Calculated maximum shift of a host atom, gap between filled and empty levels, defect formation energy and outward shift of the neighbours of point defects in crystals that contain mercury

The following table gathers 9 point defects in crystals that contain mercury. For each of them, the maximum shift of a host atom, gap between filled and empty levels, defect formation energy and outward shift of the neighbours were obtained by calculation with PBEsol in the unnamed code.

```
crystal       crystal structure                                                                 defect  max. shift of a host atom (Å)  gap between filled and empty levels (eV)  defect formation energy (eV)  mean outward shift of neighbours (Å)
ZnHg2Te3                     C2    Hg vacancy, −2% biaxial strain in the (100) plane, cell of 23 atoms                           0.64                                      0.00                           1.1                                -0.195
Cu2HgGeS4                 I-42m  Hg vacancy, +1.5% biaxial strain in the (001) plane, cell of 31 atoms                           0.18                                      0.00                           1.2                                -0.174
ZnHg3Se2S2                 Pmm2                                           Se vacancy, cell of 31 atoms                           0.78                                      0.62                           1.5                                -0.114
CdHgSeS                    Pmm2                                            S vacancy, cell of 31 atoms                           0.79                                      0.86                           2.0                                -0.138
Cd3Hg2S5                    R3m                       S-on-Hg antisite (site 1 of 2), cell of 30 atoms                           0.53                                      0.52                           2.2                                -0.041
CdHg3Te4                   Pmm2                             Hg vacancy (site 2 of 4), cell of 31 atoms                           0.32                                      0.00                           1.6                                -0.278
Cu6Hg3As4S12                 R3                      Hg-on-As antisite (site 2 of 2), cell of 25 atoms                           0.35                                      0.00                           0.9                                 0.305
Cd7HgTe2Se6                Amm2                             Se vacancy (site 4 of 4), cell of 31 atoms                           0.74                                      0.71                           2.7                                -0.282
Zn3Hg2Se5                   R3m                      Zn-on-Hg antisite (site 2 of 2), cell of 30 atoms                           0.22                                      0.00                          -1.0                                -0.168
```

Crystals with a higher defect formation energy tend to have a larger gap between filled and empty levels as well, though the rule is not without exceptions. One departure from the rule is found in the S-on-Hg antisite in Cd3Hg2S5, whose defect formation energy of 2.2 eV is higher than the 1.5 eV of the Se vacancy in ZnHg3Se2S2, while its gap between filled and empty levels of 0.52 eV is smaller than the 0.62 eV of the Se vacancy in ZnHg3Se2S2. Of all the crystals in the table, the Se vacancy in Cd7HgTe2Se6 has the highest defect formation energy, 2.7 eV, and the Zn-on-Hg antisite in Zn3Hg2Se5 the lowest, -1.0 eV.

All defects considered here are neutral. Their energies refer to exchange of atoms with the pure elements.